LDA calculations performed in SIESTA provide the minimum direct gap and effective hole mass of the 9 crystals that contain tellurium collected here. Prior to these calculations, all structures were relaxed with rVV10. No calculation is needed for the mean atomic mass, which follows from the composition given by the formula.

```
crystal     structure  minimum direct gap (eV)  mean atomic mass (u)  hole mass (mₑ)
GeBiSbTe4        R-3m                      0.4                130.54           0.075
GeBi2Te4         R-3m                      0.5                143.00           0.099
ScGe2SbTe5       P3m1                      0.4                105.55           0.162
Sn4TeSeS2          Pm                      0.8                 93.19           0.705
ScBiSb2Te6         Cm                      0.6                126.31           0.712
WMoTe4           Pmmn                      0.9                131.70           1.312
WMoTe4           C2/m                      0.9                131.70           1.314
WMo3Te8          Pmm2                      0.9                124.37           1.336
WMo3Te8          Imm2                      0.9                124.37           1.355
```

Effective hole mass and minimum direct gap are positively correlated in this set: crystals whose effective hole mass is larger mostly have a larger minimum direct gap. ScGe2SbTe5 and GeBi2Te4 run counter to this tendency. With 0.162 mₑ, ScGe2SbTe5 has a larger effective hole mass than GeBi2Te4 with 0.099 mₑ, but a smaller minimum direct gap: 0.4 eV compared with 0.5 eV. No crystal in the table exceeds the effective hole mass of WMo3Te8 (Imm2) (1.355 mₑ), and none falls below that of GeBiSbTe4 (0.075 mₑ). A similar effective hole mass does not imply a similar minimum direct gap: Sn4TeSeS2 and ScBiSb2Te6 agree closely in effective hole mass (0.705 mₑ and 0.712 mₑ), yet their minimum direct gaps are 0.8 eV and 0.6 eV. Averaged over the 3 crystals that contain germanium, the effective hole mass is 0.112 mₑ. For the remaining crystals the mean is 1.122 mₑ. Calculations of this kind do not show whether all of these crystals can be made, and some of them exist only on paper.